**Table of band gaps for crystals that contain lanthanum**

The band gaps given here for 8 crystals that contain lanthanum are calculated values, obtained with LAK in VASP 6.6.1. Before the present calculations, all structures had been relaxed using PBE. The column of mean atomic mass is taken from the formulae and does not depend on the calculations.

| crystal | mean atomic mass (u) | band gap (eV) |
|---|---|---|
| LaMgGa (P-62m) | 77.6 | 0.000 |
| KLaTaBiO6 (P4mm) | 66.4 | 1.995 |
| LaAl4 (I4/mmm) | 49.4 | 0.000 |
| LaNbO4 (Cmmm) | 49.3 | 2.470 |
| La3Ge2N3O4 (I-4m2) | 55.7 | 1.028 |
| La3AlC (Pm-3m) | 91.1 | 0.000 |
| La2MgTiO6 (P2_1/c) | 44.6 | 3.821 |
| La2AgAu4Sn (R-3m) | 161.5 | 0.000 |

Nearly equal mean atomic mass (49.4 u for LaAl4, 49.3 u for LaNbO4) does not imply similar band gap here, as the values of 0.000 eV and 2.470 eV show. A higher mean atomic mass is in general accompanied by a smaller band gap. The tendency is not followed by KLaTaBiO6 and LaAl4. Although the mean atomic mass of KLaTaBiO6 is higher (66.4 u against 49.4 u), its band gap is larger than that of LaAl4 (1.995 eV against 0.000 eV). The mean band gap is 2.329 eV among the 4 crystals that contain oxygen and 0.000 eV among the others.